### Films that contain molybdenum: mean nearest-neighbour distance and surface energy

Each row is one of 8 films that contain molybdenum, with its calculated mean nearest-neighbour distance and surface energy. The method was EAM, and the program was LAMMPS.

\begin{tabular}{lrrrr}
\hline
crystal & crystal structure & film & mean nearest-neighbour distance (Å) & surface energy (J/m²) \\
\hline
CoMo2(101) & I4/mcm & 3.7 Å & 2.536 & 2.3 \\
TaMo4(0001) & R-3m & 9.1 Å & 2.684 & 2.6 \\
W2Mo5(110) & C2/m & 13.0 Å & 2.696 & 2.5 \\
W3Mo2(110) & I4/mmm & 6.7 Å & 2.713 & 2.4 \\
TaW2Mo2(110) & I4/mmm & 6.8 Å & 2.713 & 2.3 \\
TaW2Mo3(010) & Cmm2 & 9.0 Å & 2.724 & 2.3 \\
TaWMo(100) & I4mm & 6.4 Å & 2.738 & 2.6 \\
Ta6Mo(001) & C2/m & 21.7 Å & 2.796 & 2.4 \\
\hline
\end{tabular}

Across these rows, mean nearest-neighbour distance and surface energy vary without a clear pattern. The mean nearest-neighbour distance of Ta6Mo(001) is the largest here, at 2.796 Å. That of CoMo2(101) is the smallest, at 2.536 Å.